### Calculated minimum direct gaps for crystals that contain chlorine

For 6 crystals that contain chlorine, the minimum direct gaps were calculated with LDA, using GPAW 26.7.0 with local orbitals. The results are collected in the table that follows. The geometries were not optimised in these calculations but taken from an earlier relaxation with PBE+D3(BJ). The mean atomic mass is included for reference. It depends only on the formula and not on any calculation.

| crystal | structure | minimum direct gap (eV) | mean atomic mass (u) |
|---|---|---|---|
| BeBrCl | Pbam | 5.614 | 41 |
| CdCl2 | P-4m2 | 2.605 | 61 |
| CdCl2 | CdI2 type | 3.292 | 61 |
| HfTiCl8 | P2 | 2.303 | 51 |
| ZrCl4 | P2/c | 3.393 | 47 |
| CdCl2 | fluorite | 2.127 | 61 |

A larger minimum direct gap usually goes along with a lower mean atomic mass, although the pattern is not strict. The trend fails for CdCl2 (CdI2 type) against HfTiCl8: CdCl2 (CdI2 type) leads in minimum direct gap (3.292 eV against 2.303 eV), but its mean atomic mass is higher (61 u against 51 u). The 3 crystals that contain cadmium have a mean minimum direct gap of 2.675 eV, the others one of 3.770 eV.